Table of computed mean nearest-neighbour distance, formation energy and density for crystals that contain oxygen

We compute the mean nearest-neighbour distance, formation energy and density of 11 crystals that contain oxygen with MACE-MPA-0+D3(BJ), using MACE, and collect the results in the table below. The mean atomic mass does not come from the calculations but follows directly from the formula.

| crystal | structure | mean nearest-neighbour distance (Å) | mean atomic mass (u) | formation energy (eV/atom) | density (g/cm³) |
|---|---|---|---|---|---|
| P2TeO8 | Pnnm | 1.58 | 28.87 | −1.7371 | 3.885 |
| LiCuAg6O4 | C2 | 2.06 | 65.14 | −0.4260 | 7.684 |
| ScTaNbAlO8 | Cm | 1.91 | 39.48 | −3.1431 | 5.035 |
| CdTiO3 | R-3 | 1.95 | 41.65 | −2.4623 | 5.779 |
| ScGaO3 | P6_3/mmc | 1.98 | 32.54 | −2.9209 | 4.840 |
| HfAl2PbO6 | R32 | 1.98 | 53.56 | −2.7812 | 8.359 |
| HfO2 | Pbca | 2.09 | 70.16 | −3.7944 | 10.070 |
| BaSr2Ti3O9 | P-3m1 | 2.13 | 40.01 | −3.3609 | 5.397 |
| Ti2GeO6 | C2 | 1.78 | 29.37 | −2.6781 | 2.942 |
| ZnSn2O5 | Cmcm | 2.02 | 47.85 | −1.7625 | 5.973 |
| BaSrZrHfO6 | P4/nmm | 2.24 | 59.07 | −3.5338 | 6.732 |

The table spans density values between 2.942 g/cm³, for Ti2GeO6, and 10.070 g/cm³, for HfO2. A higher mean atomic mass mostly goes with a higher density in this set. The trend does not hold for LiCuAg6O4 and HfAl2PbO6. Although the mean atomic mass of LiCuAg6O4 is higher (65.14 u against 53.56 u), its density is lower (7.684 g/cm³ against 8.359 g/cm³). A larger volume per atom explains why LiCuAg6O4 is less dense than HfAl2PbO6 even with heavier atoms. Its 14.1 Å³ per atom exceeds the 10.6 Å³ of HfAl2PbO6, and density depends on mean atomic mass divided by volume per atom. Averaged over the 3 crystals that contain hafnium, the density is 8.387 g/cm³. The other crystals give a mean of 5.192 g/cm³. The results do not establish that every crystal here can be made, and some are known only from calculations.